The table gives the Fermi velocity and density of states near the Fermi level calculated for 6 crystals of space group P6_3/mmc. The calculations were performed with FLEUR at the WC level. All calculations were performed on geometries previously relaxed with PBEsol. The values of the mean atomic mass follow from the formula of each crystal and are not computed quantities.

| crystal | mean Fermi velocity (×10⁵ m/s) | mean atomic mass (u) | DOS within 0.2 eV of the Fermi level (states/eV per atom) |
|---|---|---|---|
| MoC | 4.008 | 54.0 | 0.38 |
| Al | 13.003 | 27.0 | 0.40 |
| NbP | 4.330 | 61.9 | 0.50 |
| Co | 3.217 | 58.9 | 0.90 |
| FeSi | 2.774 | 42.0 | 1.09 |
| La | 2.975 | 138.9 | 1.55 |

In most cases, the Fermi velocity is lower where the density of states near the Fermi level is higher. This tendency does not hold for Al and MoC. Although Al has the higher density of states near the Fermi level of the two (0.40 states/eV per atom against 0.38 states/eV per atom), its Fermi velocity, 13.003 ×10⁵ m/s, is higher than that of MoC, 4.008 ×10⁵ m/s.